SIESTA calculations at the RPBE level gave the minimum direct gap and effective hole mass of the 8 crystals of four elements listed here. The structures were relaxed beforehand with PBE.

```
crystal             minimum direct gap (eV)  hole mass (mₑ)
YTaSi2O8 (I-4)                         3.40            1.65
La2YTaO7 (Cmmm)                        3.39            2.13
CsLaNb2O7 (P4/mmm)                     1.83            1.55
HfTi2Sn3O9 (P4mm)                      2.00            0.56
ScNbSi2O8 (I-4m2)                      2.96            2.47
ScPb2BiO6 (Imm2)                       1.42            0.98
BaSr2P2O8 (R-3m)                       5.64            2.16
Ba2TiPbO6 (P4/mmm)                     0.81            1.32
```

Effective hole mass and minimum direct gap mostly rise together here. Compare ScNbSi2O8 and YTaSi2O8: the effective hole mass is 2.47 mₑ against 1.65 mₑ, the minimum direct gap 2.96 eV against 3.40 eV, so ScNbSi2O8 combines a larger effective hole mass with a minimum direct gap that is smaller.

Ba2TiPbO6 and HfTi2Sn3O9 also deviate. The effective hole mass of Ba2TiPbO6 is larger (1.32 mₑ against 0.56 mₑ), but its minimum direct gap, 0.81 eV, is smaller than the 2.00 eV of HfTi2Sn3O9. The minimum direct gap of La2YTaO7 is 3.39 eV, that of BaSr2P2O8 5.64 eV, although their effective hole mass is nearly the same (2.13 mₑ against 2.16 mₑ). The largest effective hole mass belongs to ScNbSi2O8, the smallest to HfTi2Sn3O9.